The volume per atom and density of crystals that contain sulfur

For 8 crystals that contain sulfur, the following table gives the volume per atom and density as calculated with SevenNet-0+D3(BJ) in SevenNet. We did not calculate the mean atomic mass. It is simply worked out from the chemical formula.

| crystal | structure | volume per atom (Å³) | mean atomic mass (u) | density (g/cm³) |
|---|---|---|---|---|
| ZnCdP2S6 | C2 | 20.373 | 43.21 | 3.5 |
| GaInSeS | P-6m2 | 25.751 | 73.89 | 4.8 |
| Zn3CdSe2S2 | Cmm2 | 22.433 | 66.33 | 4.9 |
| Sb3S3O2 | I4/mmm | 18.867 | 61.68 | 5.4 |
| WMoS4 | Pmma | 17.208 | 68.01 | 6.6 |
| Hf5Se4S6 | P3m1 | 22.280 | 93.38 | 7.0 |
| Bi2Te2S | R-3m | 30.593 | 141.04 | 7.7 |
| Bi4Te4SeS | P2/m | 31.105 | 145.74 | 7.8 |

Looking down the volume per atom column, the largest value belongs to Bi4Te4SeS (31.105 Å³) and the smallest to WMoS4 (17.208 Å³). The mean atomic mass and the volume per atom mostly go up together in this table: a higher mean atomic mass usually comes with a larger volume per atom. Not all crystals follow this pattern. The mean atomic mass is higher for WMoS4 (68.01 u) than for ZnCdP2S6 (43.21 u), whereas the volume per atom of WMoS4 (17.208 Å³) is smaller than that of ZnCdP2S6 (20.373 Å³).